For 12 oxygen vacancies, we calculated the density of states near the Fermi level, outward shift of the neighbours, maximum shift of a host atom and defect formation energy with PBE, using VASP, and the results are collected in the table below.

| crystal | crystal structure | defect | DOS within 0.4 eV of the Fermi level (states/eV per atom) | mean outward shift of neighbours (Å) | max. shift of a host atom (Å) | defect formation energy (eV) |
|---|---|---|---|---|---|---|
| Ag2O | CdI2 type | O vacancy, cell of 26 atoms | 0.43 | -0.13 | 0.1 | -0.4 |
| Ru3WO8 | P2/m | O vacancy (site 2 of 4), cell of 23 atoms | 0.67 | -0.12 | 0.2 | 3.5 |
| RhIrO4 | Cmmm | O vacancy (next to 2 Ir and 1 Rh), cell of 23 atoms | 0.51 | -0.11 | 0.2 | 3.0 |
| Ir3WO8 | Cmmm | O vacancy (site 3 of 3), cell of 23 atoms | 0.46 | -0.10 | 0.1 | 3.9 |
| Cu4O3 | I4_1/amd | O vacancy (site 1 of 2), cell of 27 atoms | 0.47 | -0.10 | 0.3 | 0.8 |
| Ir2RuWO8 | Pmmm | O vacancy (next to 2 Ir and 1 Ru), cell of 23 atoms | 0.51 | -0.03 | 0.1 | 3.4 |
| TiIrO4 | Cmmm | O vacancy (next to 2 Ir and 1 Ti), cell of 23 atoms | 0.45 | -0.03 | 0.1 | 3.5 |
| BaSrNb2O6 | Fm-3m | O vacancy, cell of 29 atoms | 0.33 | 0.00 | 0.0 | 6.2 |
| TiIr3O8 | P2/m | O vacancy (site 2 of 4), cell of 23 atoms | 0.45 | 0.01 | 0.1 | 3.4 |
| Ti2O | CdI2 type | O vacancy, cell of 26 atoms | 0.54 | 0.01 | 0.0 | 5.3 |
| Zr3O | P6_322 | O vacancy, cell of 23 atoms | 0.76 | 0.01 | 0.0 | 5.7 |
| Ba2YTi3O8 | P4/mmm | O vacancy (site 3 of 3), cell of 27 atoms | 0.34 | 0.22 | 0.2 | 5.3 |

Across these crystals, knowing the density of states near the Fermi level says little about the outward shift of the neighbours. The density of states near the Fermi level ranges from 0.33 states/eV per atom for the O vacancy in BaSrNb2O6 up to 0.76 states/eV per atom for the O vacancy in Zr3O. Each defect is taken as neutral, and its energy refers to exchange of atoms with the pure elements.